For 9 crystals of the CsCl type that contain osmium, the volume per atom and density shown below come from calculations with PBE, run in the unnamed code. Of all the numbers in the table, only the mean atomic mass is fixed by the formula instead of calculated.

```json
[
  {"crystal": "HgOs", "volume per atom (Å³)": 17.12, "density (g/cm³)": 19.0, "mean atomic mass (u)": 195.4},
  {"crystal": "BaOs", "volume per atom (Å³)": 25.91, "density (g/cm³)": 10.5, "mean atomic mass (u)": 163.8},
  {"crystal": "CsOs", "volume per atom (Å³)": 25.73, "density (g/cm³)": 10.4, "mean atomic mass (u)": 161.6},
  {"crystal": "OsTe", "volume per atom (Å³)": 18.56, "density (g/cm³)": 14.2, "mean atomic mass (u)": 158.9},
  {"crystal": "CdOs", "volume per atom (Å³)": 16.78, "density (g/cm³)": 15.0, "mean atomic mass (u)": 151.3},
  {"crystal": "PdOs", "volume per atom (Å³)": 14.86, "density (g/cm³)": 16.6, "mean atomic mass (u)": 148.3},
  {"crystal": "RhOs", "volume per atom (Å³)": 14.55, "density (g/cm³)": 16.7, "mean atomic mass (u)": 146.6},
  {"crystal": "SrOs", "volume per atom (Å³)": 23.34, "density (g/cm³)": 9.9, "mean atomic mass (u)": 138.9},
  {"crystal": "OsO", "volume per atom (Å³)": 10.87, "density (g/cm³)": 15.8, "mean atomic mass (u)": 103.1}
]
```

By and large, the larger the volume per atom, the lower the density. HgOs and OsO go against this tendency. HgOs has the larger volume per atom (17.12 Å³ against 10.87 Å³), yet its density is higher than that of OsO: 19.0 g/cm³ compared with 15.8 g/cm³. Heavier atoms explain it. The mean atomic mass of HgOs is 195.4 u, while that of OsO is 103.1 u, so HgOs ends up denser even with its larger volume per atom. BaOs tops the list for volume per atom with 25.91 Å³, while OsO comes last with 10.87 Å³.

As a rule, PBE gives volumes a little larger than measured, and densities correspondingly a little too low.